Calculated distance to the site's neighbours and change in volume per atom of bismuth-doped crystals

Using VASP at the SCAN level, we obtained the distance to the site's neighbours and change in volume per atom of 9 bismuth-doped crystals, as listed below.

\begin{tabular}{lrrrr}
\hline
crystal & crystal structure & defect & mean distance to neighbours (Å) & change in volume (\%) \\
\hline
Pb2SeS & R-3m & Bi-doped, +1.5\% biaxial strain in the (0001) plane, cell of 28 atoms & 2.9270 & -0.2 \\
ZnTe & P6\_422 & Bi-doped, cell of 24 atoms & 2.6620 & 0.0 \\
TaCu3S4 & P-43m & Bi-doped, cell of 32 atoms & 2.6967 & 2.3 \\
MgTe & Imm2 & Bi-doped, +0.5\% biaxial strain in the (110) plane, cell of 32 atoms & 2.8621 & 0.3 \\
Ir3RuO8 & Cmmm & Bi-doped, cell of 24 atoms & 2.1522 & 4.7 \\
Ge3N4 & I-43d & Bi-doped, cell of 28 atoms & 2.1879 & 4.7 \\
OsO2 & P4\_2/mnm & Bi-doped, cell of 24 atoms & 2.2214 & 5.1 \\
SiGe & R3m & Bi-doped, cell of 42 atoms & 2.6796 & 1.6 \\
PbSnS2 & P4/mmm & Bi-doped, cell of 32 atoms & 2.8781 & -0.3 \\
\hline
\end{tabular}

Bi-doped Pb2SeS shows the largest distance to the site's neighbours in the set, 2.9270 Å, and Bi-doped Ir3RuO8 the smallest, 2.1522 Å. A larger distance to the site's neighbours mostly goes together with a smaller change in volume per atom. For Bi-doped TaCu3S4 and Bi-doped ZnTe, the trend does not hold: the distance to the site's neighbours is 2.6967 Å for Bi-doped TaCu3S4 and 2.6620 Å for Bi-doped ZnTe, whereas the change in volume per atom is 2.3 % and 0.0 %, respectively, so the change in volume per atom of Bi-doped TaCu3S4 is larger. The 3 crystals that contain sulfur have a mean distance to the site's neighbours of 2.8339 Å, compared with 2.4609 Å for the rest.